Refractive index at 193 nm, refractive index at 589 nm, extinction coefficient at 193 nm and onset of strong absorption computed for crystals of three elements

Table 1 gives calculated values of refractive index at 193 nm, refractive index at 589 nm, extinction coefficient at 193 nm and onset of strong absorption for 16 crystals of three elements. The calculations used r2SCAN (shifted to the G0W0@HSE06 gap) and were run in VASP 6.6.1.

```
crystal          structure  refractive index at 193 nm  refractive index at 589 nm  extinction coefficient at 193 nm  onset of absorption above 10 per μm (eV)
LaSeO                 Cmce                        2.23                        2.54                              1.06                                      3.53
SiGeO4                 I-4                        1.53                        1.45                              0.00                                      9.76
SiC2N4               Pn-3m                        1.79                        1.52                              0.00                                      7.74
PbTiO3                P4mm                        3.06                        2.38                              1.42                                      4.90
YAlO3     cubic perovskite                        2.38                        1.94                              0.01                                      6.96
LaSO                  Cmce                        3.26                        2.23                              0.87                                      5.16
CaAg2S2              P-3m1                        2.63                        2.68                              1.53                                      3.61
GeCO4                  I-4                        1.72                        1.60                              0.00                                      9.42
Pb3Te2Se            I4/mmm                        1.17                        6.62                              1.17                                      1.61
Ge3Te2Se            I4/mmm                        1.32                        3.55                              1.21                                      0.61
TiSnO3                P4mm                        2.87                        2.37                              0.96                                      4.16
GeSnO4                 I-4                        1.88                        1.55                              0.01                                      6.69
Si2PN3                P2_1                        2.97                        2.59                              1.23                                      4.06
Ge2PN3                P2_1                        2.49                        3.10                              1.72                                      2.94
TiGeO4                 I-4                        1.68                        1.51                              0.00                                      8.43
InAgSe2              I-42d                        2.27                        2.87                              1.47                                      2.30
```

In most cases, a higher onset of strong absorption goes with a lower refractive index at 589 nm. One exception concerns GeCO4 and SiC2N4. Of the two, GeCO4 has the higher onset of strong absorption, at 9.42 eV compared with 7.74 eV. Its refractive index at 589 nm of 1.60 is nevertheless higher than the 1.52 found for SiC2N4. Across the table, the onset of strong absorption is highest for SiGeO4 and lowest for Ge3Te2Se. The two values are 9.76 eV and 0.61 eV.